Calculations with SevenNet-0 in SevenNet give the mean nearest-neighbour distance and density shown here. The set holds 14 crystals of space group I4/m that contain oxygen. Mean atomic mass needs no calculation. The formula alone gives it.

```
crystal,mean nearest-neighbour distance (Å),density (g/cm³),mean atomic mass (u)
HfCd2PbO6,2.1436,8.58,70.7
Ba2ZrPbO6,2.2748,7.01,66.9
Sr2SnPbO6,2.2064,6.80,59.7
Sr2ZrPbO6,2.2222,6.37,57.0
Sr2ZrHfO6,2.1985,6.35,54.1
Lu2AlFeO6,1.9597,8.31,52.9
Sr2MgWO6,2.1017,6.17,47.9
Sr2NbRuO6,2.1415,5.94,46.5
Ca2TaGaO6,2.0795,5.96,42.7
Sr2TiNbO6,2.1348,5.30,41.2
Na4IrO4,2.1070,4.51,38.7
Na4TaO4,2.1129,3.94,37.4
Na4RuO4,2.0926,3.37,28.6
TiO2,1.8650,3.63,26.6
```

There is a tendency here. Crystals with a higher density mostly show a higher mean atomic mass too. One exception is Lu2AlFeO6 compared with Sr2SnPbO6. The density of Lu2AlFeO6 is higher (8.31 g/cm³ against 6.80 g/cm³). Its mean atomic mass, 52.9 u, is still lower than the 59.7 u of Sr2SnPbO6. Of the two, Sr2SnPbO6 has the heavier atoms. Still, it is the less dense one. Its atoms take up more room: 14.589 Å³ per atom against 10.571 Å³ for Lu2AlFeO6. Density is mean atomic mass over volume per atom, so this explains it. The 3 crystals that contain sodium have a mean density of 3.94 g/cm³. The others average 6.40 g/cm³. Of all the crystals here, HfCd2PbO6 has the highest density. Its value is 8.58 g/cm³. The lowest density is that of Na4RuO4, 3.37 g/cm³.